The table lists distance to the site's neighbours, substitution energy and density of states near the Fermi level for 7 arsenic-doped crystals that contain gold. All values were calculated at the PBEsol level with the unnamed code.

```
crystal      crystal structure                                                                 defect  mean distance to neighbours (Å)  substitution energy (eV)  DOS within 0.4 eV of the Fermi level (states/eV per atom)
AuSn                      Cmcm  As-doped, −1.5% biaxial strain in the (11-20) plane, cell of 32 atoms                           2.7847                       0.7                                                       0.36
In3Au2Sn                   R3m                                             As-doped, cell of 24 atoms                           2.8053                       0.7                                                       0.35
CaAu2Ge2                I4/mmm                                             As-doped, cell of 25 atoms                           2.6463                       0.1                                                       0.30
CuAu2Sn3                 P-3m1                                             As-doped, cell of 36 atoms                           2.6988                       0.6                                                       0.34
LaNiAuSn2                 Cmme                                             As-doped, cell of 30 atoms                           2.6204                      -0.2                                                       0.42
AuSn4                     C2/c                                             As-doped, cell of 30 atoms                           2.8398                       0.3                                                       0.42
In3Ni5AgAu7               Amm2                                             As-doped, cell of 32 atoms                           2.8409                       1.1                                                       0.65
```

Where the substitution energy is higher, the distance to the site's neighbours is usually larger too. An example against the trend: As-doped AuSn has a substitution energy of 0.7 eV, As-doped AuSn4 one of 0.3 eV. The distance to the site's neighbours of As-doped AuSn is 2.7847 Å, which is smaller than 2.8398 Å for As-doped AuSn4.